Crystals of space group I-4m2: net spin moments per atom

Calculated values (PBEsol, FLEUR) of the net spin moments per atom for 17 crystals of space group I-4m2 follow. No calculation lies behind the mean atomic mass. The formula fixes it.

| crystal | mean atomic mass (u) | net moment per atom (μB) |
|---|---|---|
| ZrCoNiSi2 | 53.00 | 0.115 |
| ZrCoMoSi2 | 60.46 | 0.203 |
| LaCoCuGe2 | 81.33 | 0.191 |
| KMnCuS2 | 44.34 | 1.000 |
| CaCoNiAs2 | 61.51 | 0.169 |
| EuNiAgP2 | 76.09 | 1.346 |
| CoNiPt2 | 126.95 | 0.796 |
| HfCoNiSi2 | 70.46 | 0.086 |
| CoNi2Ir3Si3 | 93.03 | 0.155 |
| LaCoPtSi2 | 89.82 | 0.204 |
| LiCr4SbO8 | 33.19 | 0.000 |
| MnCuSb | 80.08 | 0.000 |
| MnAuSb | 124.56 | 0.000 |
| LiCr4BiO8 | 39.42 | 0.000 |
| HfVCoSi2 | 68.91 | 0.346 |
| EuAl3Ga | 60.53 | 1.381 |
| LaCoAuGe2 | 108.01 | 0.276 |

Mean atomic mass does not follow net spin moment per atom in any clear way across these crystals. The 3 crystals that contain antimony have a mean net spin moment per atom of 0.000 μB, the others one of 0.448 μB.